For 19 films that contain selenium, the surface energy and minimum direct gap have been calculated with PBEsol, using CP2K 2026.2. The results are collected in the table below.

```
crystal            crystal structure    film  surface energy (J/m²)  minimum direct gap (eV)
MgZn3Se2S2(11-20)               P3m1   3.9 Å                   0.35                    2.991
Zn5TeSe2S2(010)                 Imm2   4.0 Å                   0.34                    1.942
ZnHgSeS(11-20)                  P3m1   6.1 Å                   0.25                    1.723
CdSe(11-20)                 wurtzite   8.6 Å                   0.29                    1.546
CdHg2Se3(11-20)                 P3m1   4.3 Å                   0.21                    1.425
CdPbSe2(10-10)                P6_3mc   3.7 Å                   0.29                    1.406
Bi2SeO2(101)                  I4/mmm  11.1 Å                   0.54                    1.360
InCuSe2(110)                   I-42d   4.1 Å                   0.37                    1.273
Ga2Se3(0001)                  P6_122   9.6 Å                   0.15                    1.129
PdSeS(001)                    P2_1/c   5.8 Å                   0.44                    0.786
ZnHg4Se5(11-20)                  R3m   8.5 Å                   0.19                    0.750
SnPbSeS(11-20)                   R3m   6.4 Å                   0.50                    0.712
GaCuSeS(11-20)                  P3m1   7.7 Å                   0.20                    0.665
TaSeN(001)                    P2_1/c   5.6 Å                   1.23                    0.600
GeSb2Se4(11-20)                 R-3m   7.6 Å                   0.19                    0.564
ZnHgSe2(10-10)                P6_3mc  10.8 Å                   0.28                    0.518
Pb4TeSe2S(100)                  C2/m   7.1 Å                   0.66                    0.370
LiAsSe2(110)                    C2/m  16.3 Å                   0.21                    0.240
Cs2NbCuSe4(100)                 Fddd   5.7 Å                   0.80                    0.234
```

No clear relation between minimum direct gap and surface energy is apparent in this table. For the 5 entries that contain zinc, the mean minimum direct gap amounts to 1.585 eV, as against 0.879 eV for the remainder.